Computed change in volume per atom, distance to the site's neighbours and gap between filled and empty levels for a set of point defects in crystals that contain silver

Listed below are 10 point defects in crystals that contain silver, each with its change in volume per atom, distance to the site's neighbours and gap between filled and empty levels as calculated with r2SCAN in the unnamed plane-wave code.

```
crystal       crystal structure                      defect  change in volume (%)  mean distance to neighbours (Å)  gap between filled and empty levels (eV)
AgI                 zinc blende  Na-doped, cell of 32 atoms                   1.3                            3.028                                     1.927
AlAgO2                 P6_3/mmc                    12.5% As                   3.6                            2.073                                     0.317
MgAg2SnTe4                I-42m  Zn-doped, cell of 40 atoms                  -0.9                            2.692                                     0.309
Ag2SnTe2Se                   Cm  Cu-doped, cell of 36 atoms                  -1.4                            2.562                                     0.164
Ag3SeNO3                    R3c  Ge-doped, cell of 32 atoms                  -2.9                            1.784                                     0.090
AlAgSnTe4                   I-4  Hg-doped, cell of 35 atoms                  -0.4                            2.839                                     0.000
CdCuAgSiSe4                 I-4  Bi-doped, cell of 32 atoms                   1.9                            2.854                                     0.000
CdAg2SnSe2S2               Fmm2                      25% Zn                  -0.6                            2.428                                     0.000
Ag2HgGeTe3S                  Cm  Br-doped, cell of 32 atoms                   3.0                            2.769                                     0.000
CdCuAgSiTe4                 I-4                      20% Pb                   3.8                            3.089                                     0.000
```

In this table the distance to the site's neighbours and the gap between filled and empty levels show no clear relation.